## Point defects in crystals that contain nitrogen: maximum atomic spin moment and maximum gap near the Fermi level

This table gives calculated values of maximum atomic spin moment and maximum gap near the Fermi level for 6 point defects in crystals that contain nitrogen. The calculations were done with BLYP in VASP 6.6.1. Note for beginners: the structures were not relaxed with the same method. That step was done beforehand with r2SCAN.

```
crystal    crystal structure                                               defect  max. spin moment of an atom (μB)  max. gap near the Fermi level (eV)
SiC2N4                 Pn-3m                           Ga-doped, cell of 56 atoms                              0.05                                4.22
ZnH8Br2N4               C2/m                           Si-doped, cell of 30 atoms                              0.21                                2.32
CuCSN                    R3m                                             6.25% Cd                              0.27                                1.20
Mg2SiSnN4                 Pc            N vacancy (site 1 of 4), cell of 31 atoms                              0.13                                1.22
GaAlN2                   R3m  N vacancy (next to 3 Al and 1 Ga), cell of 27 atoms                              0.18                                2.56
Mg2PN3                Cmc2_1                           In-doped, cell of 48 atoms                              0.26                                2.31
```

The largest maximum atomic spin moment in this table is that of CuCSN with 6.25% Cd, 0.27 μB, while the smallest is that of Ga-doped SiC2N4, 0.05 μB. Broadly speaking, where the maximum atomic spin moment is larger, the maximum gap near the Fermi level is smaller. Compare Si-doped ZnH8Br2N4 with the N vacancy in Mg2SiSnN4. Although Si-doped ZnH8Br2N4 has the larger maximum atomic spin moment of the two (0.21 μB and 0.13 μB), its maximum gap near the Fermi level of 2.32 eV is larger than the 1.22 eV of the N vacancy in Mg2SiSnN4.